### Calculated lattice parameter a, lattice parameter b and band gap for crystals of space group Pm that contain sulfur

The table gives calculated values of the lattice parameter a, lattice parameter b and band gap for 10 crystals of space group Pm that contain sulfur. The calculations were done in tblite with GFN1-xTB. The column with the mean atomic mass follows from the formula alone and is not a calculated result.

```
crystal       a (Å)  b (Å)  mean atomic mass (u)  band gap (eV)
ReW3Se6S2    5.6783  3.230                   106          0.000
NbMo3Se2S6   5.6638  3.259                    61          0.000
Nb2Mo2Se3S3  6.2301  3.357                    71          0.000
NbW3SeS7     5.5587  3.213                    79          0.000
TaMo3Se2S6   5.6673  3.257                    68          0.000
TaWMo2Se3S5  5.6371  3.238                    79          0.000
W2Mo2Se7S    5.7305  3.311                    95          1.157
WMoSeS3      5.6264  3.247                    76          1.198
W3MoSe3S5    5.6068  3.238                    87          1.488
WSeS         5.6006  3.237                    98          1.521
```

When the crystals are compared, those with a larger lattice parameter b usually also show a larger lattice parameter a, though there may be exceptions. WMoSeS3 departs from this tendency: its lattice parameter b is larger than that of ReW3Se6S2 (3.247 Å against 3.230 Å), yet its lattice parameter a is smaller (5.6264 Å against 5.6783 Å). The largest lattice parameter a is found for Nb2Mo2Se3S3 and the smallest for NbW3SeS7, with values of 6.2301 Å and 5.5587 Å.